# Data set of substitution energy, distance to the site's neighbours and change in volume per atom for point defects in crystals that contain beryllium

For 6 point defects in crystals that contain beryllium, the table reports the substitution energy, distance to the site's neighbours and change in volume per atom. These are calculated values: SevenNet was used with SevenNet-l3i5 throughout.

```
crystal   crystal structure                      defect  substitution energy (eV)  mean distance to neighbours (Å)  change in volume (%)
TaBe2           cubic Laves  Mo-doped, cell of 24 atoms                     −0.70                           2.7307                 −1.39
BeCdTeSe               P3m1   I-doped, cell of 36 atoms                      0.42                           2.5783                  1.26
Be2Cu           cubic Laves  Zn-doped, cell of 24 atoms                      0.42                           2.5571                  0.63
BeSe            zinc blende  Te-doped, cell of 54 atoms                      1.01                           2.4160                  0.97
BeCo              CsCl type  Fe-doped, cell of 32 atoms                      1.22                           2.3300                  1.55
LiBeAs               P4/nmm  Ge-doped, cell of 24 atoms                      0.93                           2.2749                  0.07
```

The highest substitution energy in the table belongs to Fe-doped BeCo, at 1.22 eV. The lowest belongs to Mo-doped TaBe2, at −0.70 eV. In most cases, a crystal whose distance to the site's neighbours is larger has a substitution energy that is lower, although there are exceptions. Te-doped BeSe and Ge-doped LiBeAs go against this tendency. The distance to the site's neighbours of Te-doped BeSe (2.4160 Å) is larger than that of Ge-doped LiBeAs (2.2749 Å), yet its substitution energy (1.01 eV) is higher than the substitution energy of Ge-doped LiBeAs (0.93 eV).